## Crystals of space group Imm2, calculated band gap and volume per atom

The table below lists the band gap and volume per atom of 8 crystals of space group Imm2, calculated with PBE in CP2K 2026.2.

\begin{tabular}{lrr}
\hline
crystal & band gap (eV) & volume per atom (Å³) \\
\hline
SrRu2PbO6 & 0.0 & 12.7 \\
AlWMo2 & 0.0 & 15.7 \\
YNbO4 & 3.8 & 22.2 \\
Al4GaIn2Sb7 & 0.3 & 32.0 \\
BaCaSn2O6 & 1.2 & 14.3 \\
Si7Ge3 & 0.5 & 21.4 \\
AlGa2As3 & 0.6 & 23.9 \\
In2BSb2P & 0.0 & 26.7 \\
\hline
\end{tabular}

The mean band gap was 1.7 eV among the 3 crystals that contain oxygen and 0.3 eV among the rest. The band gap did not follow the volume per atom in any clear way here.